### Band gap, Poisson's ratio and transverse speed of sound of crystals of space group Pm-3m that contain selenium

We ran PBEsol calculations in Quantum ESPRESSO 7.5 on 8 crystals of space group Pm-3m that contain selenium, and what you see in the table are the resulting band gap, Poisson's ratio and transverse speed of sound.

| crystal | band gap (eV) | Poisson's ratio | transverse speed of sound (km/s) |
|---|---|---|---|
| ScPb3Se4 | 0.000 | 0.32 | 1.77 |
| Sn3PbSe4 | 0.000 | 0.27 | 2.11 |
| K8SeS3 | 2.296 | 0.29 | 2.20 |
| Ba4SeO3 | 1.795 | 0.26 | 2.42 |
| Mg3PbSe4 | 0.000 | 0.25 | 2.59 |
| Sr3CaSe4 | 1.996 | 0.23 | 2.60 |
| Sr4SeO3 | 2.474 | 0.23 | 3.10 |
| Ca4SeO3 | 2.605 | 0.21 | 4.07 |

A crystal with a higher transverse speed of sound here usually also has a larger band gap, though it isn't a strict rule. Against the trend, Mg3PbSe4 has a higher transverse speed of sound than K8SeS3, 2.59 km/s against 2.20 km/s, and a band gap that is smaller, 0.000 eV against 2.296 eV. For the band gap, the 3 crystals that contain lead give a mean of 0.000 eV, and all the others a mean of 2.233 eV. So the band gaps here, from PBEsol, are likely smaller than measured ones, as is usual for this method.